Calculated band gap and volume per atom for crystals that contain selenium

Listed below are 11 crystals that contain selenium. Their band gap and volume per atom were calculated in VASP with PBE+D3(BJ)+U.

\begin{tabular}{lrr}
\hline
crystal & band gap (eV) & volume per atom (Å³) \\
\hline
Hg4Se3S (P-43m) & 0.0 & 28.618 \\
ZnHgSe2 (R3m) & 0.0 & 25.688 \\
Cd4Se3S (P-43m) & 0.7 & 27.787 \\
ZnCdSeS (P3m1) & 0.7 & 23.514 \\
ZnCdSe2 (P3m1) & 0.8 & 25.362 \\
MgZn3Cd2Se6 (P31m) & 1.2 & 24.887 \\
Mg2Zn3CdSe3S3 (P31m) & 1.5 & 22.612 \\
Mg2Zn3CdSe6 (P31m) & 1.6 & 24.449 \\
Zn4Se3S (P-43m) & 1.8 & 21.391 \\
MgZnSeS (P3m1) & 1.9 & 22.219 \\
Mg4Se3S (P-43m) & 2.8 & 24.868 \\
\hline
\end{tabular}

Mostly, a crystal with a larger volume per atom has a smaller band gap. Mg4Se3S and Mg2Zn3CdSe3S3 go against this. Mg4Se3S has the larger volume per atom (24.868 Å³ against 22.612 Å³) but a larger band gap (2.8 eV against 1.5 eV). Averaged over the 5 crystals that contain magnesium, band gap is 1.8 eV. The remaining crystals average 0.7 eV.